For 10 crystals of space group R-3m that contain oxygen, we calculated the minimum direct gaps with HSE06 in VASP, and the results are listed in the table. Keep in mind that the structures were not relaxed with the same method: the relaxation was done with r2SCAN. Unlike the other columns, the mean atomic mass needs no calculation, since the formula alone fixes it.

```
crystal     minimum direct gap (eV)  mean atomic mass (u)
AgBiO2                         3.08                  87.2
CdHgO2                         1.82                  86.2
InAgO2                         2.52                  63.7
YAgO2                          4.40                  57.2
Rb2PbSeSO6                     4.57                  53.2
Sn2SO3                         3.12                  52.9
HfGeO4                         3.47                  52.5
GaAgO2                         3.42                  52.4
AlAgO2                         4.19                  41.7
Mg2Al3GaO8                     6.46                  23.4
```

If we sort the table by minimum direct gap, Mg2Al3GaO8 comes out on top with 6.46 eV and CdHgO2 at the bottom with 1.82 eV. In most cases, going to a crystal with a higher mean atomic mass brings a smaller minimum direct gap. YAgO2 and GaAgO2 run against this: YAgO2 has the higher mean atomic mass (57.2 u against 52.4 u), yet its minimum direct gap is larger (4.40 eV against 3.42 eV). Rb2PbSeSO6 and HfGeO4 likewise do not follow the tendency. With 53.2 u, Rb2PbSeSO6 has the higher mean atomic mass (compared with 52.5 u for HfGeO4), but the minimum direct gap of Rb2PbSeSO6 is larger, 4.57 eV as opposed to 3.47 eV. Consider AlAgO2 4.19 eV, GaAgO2 3.42 eV, InAgO2 2.52 eV. One element is replaced by the next one down its group each time, and each time the minimum direct gap goes down.